Summary of minimum optical phonon frequency and elastic constant C33 across crystals of space group I4/mmm that contain carbon

This table holds minimum optical phonon frequency and elastic constant C33 of 15 crystals of space group I4/mmm that contain carbon, each computed with PET-OMat-S using UPET.

```
crystal       min. optical phonon at Γ (cm⁻¹)  C33 (GPa)
Ta2MoC3                                 108.9     590.90
NbV4C5                                  139.3     563.64
Ti5C2N3                                 168.7     510.56
Ta2Nb3CN4                                58.1     504.82
HfV2CN2                                  56.9     557.34
LuFe2B2C                                112.7     380.89
ScFe5Sn2C2                              -58.5     194.36
Hf4NbC5                                  90.6     520.46
Ti4CN2                                  226.1     393.99
Mg2MnNi4RhC2                             96.9     387.53
Ta2WC3                                   88.8     654.04
Nb2VCN2                                  59.9     422.12
Zr4As4C                                  23.5     104.74
LaCeB8C4                               -110.9     583.43
Nb2W2C3                                 101.6     566.00
```

Knowing the minimum optical phonon frequency of a crystal here says little about its elastic constant C33. Ti4CN2 has the highest minimum optical phonon frequency (226.1 cm⁻¹), LaCeB8C4 the lowest (-110.9 cm⁻¹). Where the table gives a negative frequency, the mode is imaginary. This form of the structure is thus not stable.